# Crystals of 5 elements: calculated bulk modulus, Young's modulus and mean nearest-neighbour distance

Here we give the bulk modulus, Young's modulus and mean nearest-neighbour distance for 18 crystals of 5 elements. These are calculated values, obtained with SevenNet-l3i5+D3(BJ) in SevenNet 0.13.0. The mean atomic mass depends only on the formula, so it is not a result of the calculations.

| crystal | structure | bulk modulus (GPa) | Young's modulus (GPa) | mean nearest-neighbour distance (Å) | mean atomic mass (u) |
|---|---|---|---|---|---|
| LiNbAgSbO6 | R3 | 152 | 188.00 | 2.0240 | 42.5 |
| Zn2AlAgS2O2 | Fmm2 | 81 | 60.37 | 2.0449 | 45.2 |
| Rb2KTa3B2O12 | Amm2 | 157 | 177.81 | 1.8566 | 48.3 |
| LaYScAlO6 | R3 | 148 | 171.74 | 2.0265 | 39.6 |
| Na2InH4IO4 | P4/nmm | 33 | 33.51 | 1.4455 | 29.6 |
| Mg7ZnTeSeS6 | Cm | 56 | 44.02 | 2.4430 | 39.7 |
| Al2GaIn3Se4S2 | Cm | 27 | 30.81 | 2.4849 | 70.7 |
| HfTiSi2N4O2 | P1 | 101 | 147.52 | 1.7390 | 37.1 |
| La4Lu2ScAlO12 | Cm | 135 | 140.33 | 2.1265 | 58.5 |
| ZrHfSn2Se2S6 | P3m1 | 36 | 46.89 | 2.5876 | 71.5 |
| Ba4ZrHf2PbO12 | I4/mmm | 150 | 218.66 | 2.2595 | 69.8 |
| RbHf2AlS5O | Amm2 | 74 | 87.35 | 2.2956 | 64.6 |
| Mg4Ti2SiGeO12 | R3 | 181 | 227.41 | 1.8867 | 24.3 |
| Bi4Sb4Te10SeS | P1 | 37 | 40.84 | 2.9541 | 135.5 |
| RbK2Ta3B2O12 | Amm2 | 155 | 163.58 | 1.8529 | 46.0 |
| Al5Ga2InSb4As4 | P1 | 59 | 40.64 | 2.5261 | 73.5 |
| Mg6Zn4CdHgO12 | P1 | 117 | 93.75 | 1.9969 | 38.0 |
| AlGa10InAs2P10 | P1 | 69 | 68.82 | 2.3232 | 54.1 |

On the whole, the higher the bulk modulus, the higher the Young's modulus. The trend has exceptions. Al5Ga2InSb4As4 has a higher bulk modulus than ZrHfSn2Se2S6 (59 GPa against 36 GPa), yet its Young's modulus, 40.64 GPa, is lower than that of ZrHfSn2Se2S6, 46.89 GPa.